Calculations with PBEsol, performed in GPAW 26.7.0, provide the surface energy, work function and mean nearest-neighbour distance of the 8 films with (100) faces tabulated below.

```
crystal         crystal structure   film  surface energy (J/m²)  work function (eV)  mean nearest-neighbour distance (Å)
CuPd3(100)                 I4/mmm  5.7 Å                  1.904               5.135                                2.642
Si3Ge2C(100)                 Imm2  7.2 Å                  1.152               4.819                                2.028
SrGa2CdPd(100)             P4/nmm  6.6 Å                  0.970               3.623                                2.689
CaZn2Ge2(100)              P4/nmm  4.2 Å                  0.832               4.049                                2.628
TiTa(100)                    Cmmm  6.5 Å                  2.276               3.587                                2.727
Si5Ge3C2(100)                Imm2  7.0 Å                  1.106               4.680                                2.067
W3Si4Ge2(100)                Fmm2  6.9 Å                  2.307               4.431                                2.540
YVAl6(100)                   I4mm  8.0 Å                  1.411               4.209                                2.695
```

The crystals TiTa(100) and Si3Ge2C(100) mark the two ends of the range in mean nearest-neighbour distance, with 2.727 Å and 2.028 Å, respectively. As a rule, though not without exceptions, a larger mean nearest-neighbour distance is accompanied by a smaller work function. The trend does not hold for all pairs. The mean nearest-neighbour distance of CuPd3(100) is larger than that of Si5Ge3C2(100) (2.642 Å against 2.067 Å), but its work function is larger (5.135 eV against 4.680 eV). With a mean nearest-neighbour distance of 2.642 Å, CuPd3(100) is nearly matched by CaZn2Ge2(100) (2.628 Å) in this respect, yet the work function differs markedly, being 5.135 eV for CuPd3(100) and 4.049 eV for CaZn2Ge2(100).